### Crystals of space group R3: calculated volume per atom and elastic constant C11

We have now completed SevenNet-0 calculations in SevenNet 0.13.0 for 11 crystals of space group R3, and the table below gives the resulting volume per atom and elastic constant C11 for each of them.

```
crystal,volume per atom (Å³),C11 (GPa)
MgHf2ZnO6,11.8,265
ZnCuSn2O6,11.8,224
ZrTiZn2O6,11.8,211
Ti2MnSnO6,12.2,223
YAlIn2O6,12.5,270
Y2AlInO6,12.5,265
Fe4Si3Sn,12.6,206
Cd2GeSnO6,12.7,246
ZnCdGeSnO6,12.7,245
LaScIn2O6,13.9,229
ZnSnBi2O6,14.0,165
```

We see no clear relation between the volume per atom and the elastic constant C11 in this table. These results leave open whether every one of the crystals can be produced, since some of them exist only as calculated structures.